The values in the table are computed ones: the lattice parameter b, lattice parameter a and Debye temperature of 8 crystals of space group C222 that contain oxygen, from PET-OMat-S runs in UPET 0.3.1.

\begin{tabular}{lrrr}
\hline
crystal & b (Å) & a (Å) & elastic Debye temperature (K) \\
\hline
ZrTiMo2O8 & 10.2418 & 5.5844 & 414.9 \\
Hf3WO8 & 10.4864 & 5.6772 & 308.6 \\
TaNbV2O8 & 9.9816 & 5.5592 & 455.1 \\
HfVMo2O8 & 10.0667 & 5.5795 & 332.3 \\
ZrHf3O8 & 10.6284 & 5.6736 & 368.2 \\
HfTa2VO8 & 10.2039 & 5.6297 & 377.9 \\
Zr3HfO8 & 10.7210 & 5.6922 & 394.7 \\
Ti2NbVO8 & 9.9800 & 5.4543 & 469.1 \\
\hline
\end{tabular}

Sorted from the largest lattice parameter a to the smallest lattice parameter a, the list starts with Zr3HfO8 at 5.6922 Å and ends with Ti2NbVO8 at 5.4543 Å. There is a tendency in the table: a larger lattice parameter a mostly comes with a larger lattice parameter b. The tendency does not hold for Hf3WO8 and ZrHf3O8. The lattice parameter a of Hf3WO8 is larger, 5.6772 Å compared with 5.6736 Å, but its lattice parameter b, 10.4864 Å, is smaller than that of ZrHf3O8, 10.6284 Å. The 5 crystals that contain hafnium have a mean lattice parameter a of 5.6504 Å, the others one of 5.5326 Å.